# The effective hole masses of crystals that contain iodine from calculation

This table holds calculated effective hole masses for 6 crystals that contain iodine. The calculations used SCAN and were run in GPAW. The mean atomic mass is fixed by the formula of each crystal, so it is not an output of the calculations.

```
crystal                    hole mass (mₑ)  mean atomic mass (u)
CsPbI3 (cubic perovskite)           0.135                   144
KI (CsCl type)                      0.829                    83
RbI (CsCl type)                     0.914                   106
CsI (CsCl type)                     0.996                   130
KI (rock salt)                      1.076                    83
CsTlI2 (P-3m1)                      1.211                   148
```

Of the crystals in the table, CsTlI2 has the largest effective hole mass, at 1.211 mₑ, and CsPbI3 has the smallest effective hole mass, at 0.135 mₑ. Knowing the effective hole mass of a crystal in this set says little about its mean atomic mass. Along KI (CsCl type) 0.829 mₑ, RbI 0.914 mₑ, CsI 0.996 mₑ, where one element moves down its group, the effective hole mass rises step by step.